**Values of maximum atomic spin moment and maximum gap near the Fermi level for a set of point defects in crystals that contain phosphorus**

All values in the table come from HSE06 calculations in the unnamed code, and they cover the maximum atomic spin moment and maximum gap near the Fermi level of 7 point defects in crystals that contain phosphorus. Before these calculations, I relaxed the structures with r2SCAN.

```
crystal,crystal structure,defect,max. spin moment of an atom (μB),max. gap near the Fermi level (eV)
InP,zinc blende,"Fe-doped, cell of 32 atoms",3.810,1.24
CuPN2,I-42d,"Fe-doped, cell of 32 atoms",3.693,1.60
AlGa3P4,P-43m,"Ni-doped, cell of 32 atoms",1.424,0.90
Al4Ga3AsP6,R3m,"Al vacancy (site 4 of 4), cell of 41 atoms",0.405,0.93
Cu2AgPS4,Pmn2_1,"Sb-doped, cell of 32 atoms",0.213,0.95
GaP,R-3m,"P interstitial, cell of 29 atoms",0.170,0.24
Na3InP2O8,C2/m,"Na vacancy (6-fold site), cell of 41 atoms",0.112,5.11
```

The Na vacancy in Na3InP2O8 has the largest maximum gap near the Fermi level in the table, at 5.11 eV, and the P interstitial in GaP the smallest, at 0.24 eV. For these crystals, the maximum atomic spin moment does not follow the maximum gap near the Fermi level in any obvious way. Averaged over the 3 crystals that contain gallium, the maximum gap near the Fermi level comes to 0.69 eV. For the rest it is 2.23 eV.